The table below lists the defect formation energy and maximum shift of a host atom of 11 hydrogen interstitials, calculated with SevenNet-0 in SevenNet 0.13.0.

```
crystal,crystal structure,defect,defect formation energy (eV),max. shift of a host atom (Å)
Zr3Hf2N5,C2/m,"H interstitial, cell of 31 atoms",0.8,0.170
MgTe,wurtzite,"H interstitial, cell of 37 atoms",0.8,0.650
In,fcc,"H interstitial, cell of 28 atoms",0.7,0.220
Si2Ge13Sn,P3m1,"H interstitial, cell of 65 atoms",0.7,0.503
Al3Ga2InN6,P3m1,"H interstitial, cell of 37 atoms",0.6,0.694
NbO,Pm-3m,"H interstitial, cell of 25 atoms",0.5,0.080
TiCo6Mo,P-6m2,"H interstitial, cell of 25 atoms",0.3,0.129
LaIn3,Cu3Au type,"H interstitial, cell of 33 atoms",0.2,0.387
Ni3Si,Cu3Au type,"H interstitial, cell of 33 atoms",0.2,0.029
B2CS,R3m,"H interstitial, cell of 29 atoms",-0.1,0.698
ThCr2Si2,I4/mmm,"H interstitial, cell of 26 atoms",-0.5,0.313
```

The defect formation energy and the maximum shift of a host atom do not appear to be related in any systematic way for these crystals. The defect energies are given for neutral defects, with atoms exchanged with the pure elements.